Here are calculated values for 10 crystals of three elements, covering formation energy and mean nearest-neighbour distance, obtained with optB88-vdW using SIESTA 5.4.2.

```
crystal    structure  formation energy (eV/atom)  mean nearest-neighbour distance (Å)
Hf3GeO8           Cm                     −3.1711                                 1.96
TiSnS4          P2/m                     −1.1056                                 2.50
Nb6CN2          P312                     −0.9924                                 2.18
Ga2TeSe           Cm                     −0.4864                                 2.54
Al4CuRh         I422                     −0.4375                                 2.58
AlCu2Pt          R3m                     −0.3985                                 2.53
Ti3Si4Ge2       C222                     −0.3859                                 2.61
LiScAl6        Fm-3m                     −0.3108                                 2.90
WMoSi4          Cmme                     −0.2602                                 2.62
In4As3P         Amm2                     −0.2338                                 2.65
```

The mean nearest-neighbour distance is largest for LiScAl6, at 2.90 Å, and smallest for Hf3GeO8, at 1.96 Å. Crystals with a larger mean nearest-neighbour distance tend to have a higher formation energy as well, though the trend is not strict. One pair that goes against the trend is TiSnS4 and Nb6CN2. The mean nearest-neighbour distance is 2.50 Å for TiSnS4 and 2.18 Å for Nb6CN2, while the formation energy is −1.1056 eV/atom and −0.9924 eV/atom, so the formation energy of TiSnS4 is lower despite its larger mean nearest-neighbour distance.